## The formation energy, density of states near the Fermi level and volume per atom of crystals that contain rhodium

Calculations with Quantum ESPRESSO at the LDA level furnish the formation energy, density of states near the Fermi level and volume per atom of the 11 crystals that contain rhodium collected in the following table. The mean atomic mass requires no calculation, being determined by the composition.

| crystal | structure | formation energy (eV/atom) | DOS within 0.2 eV of the Fermi level (states/eV per atom) | mean atomic mass (u) | volume per atom (Å³) |
|---|---|---|---|---|---|
| RhO2 | rutile | −1.1713 | 0.58 | 44.97 | 10.055 |
| CaRh2P2 | I4/mmm | −1.0846 | 0.55 | 61.57 | 14.954 |
| Al2NiRh | P4/mmm | −0.8756 | 0.40 | 53.89 | 12.166 |
| Li4HgRh2Si | R3m | −0.4595 | 0.38 | 57.78 | 12.963 |
| TaRh | P4/nmm | −0.4029 | 0.80 | 141.93 | 15.419 |
| SrRh2 | cubic Laves | −0.2478 | 1.14 | 97.81 | 17.933 |
| Rh5Mo | Cm | −0.1364 | 1.07 | 101.75 | 13.517 |
| RhRu | P-3m1 | −0.0138 | 0.96 | 101.99 | 13.195 |
| RhRu2 | C2/c | −0.0034 | 0.84 | 101.68 | 13.130 |
| TaCuRh3W | R3m | 0.0092 | 1.04 | 122.84 | 14.044 |
| MnRh3B2C2 | P-6m2 | 0.0636 | 0.29 | 51.16 | 9.275 |

The volume per atom ranges from 9.275 Å³ for MnRh3B2C2 to 17.933 Å³ for SrRh2. Taken as a whole, the table shows the mean atomic mass increasing with the volume per atom, albeit not in every case. Compare CaRh2P2 with RhRu. With 14.954 Å³ against 13.195 Å³, CaRh2P2 has a larger volume per atom, yet its mean atomic mass of 61.57 u is lower than the 101.99 u of RhRu. Although the volume per atom of Li4HgRh2Si, 12.963 Å³, is close to that of RhRu2, 13.130 Å³, their mean atomic masses differ markedly, at 57.78 u and 101.68 u.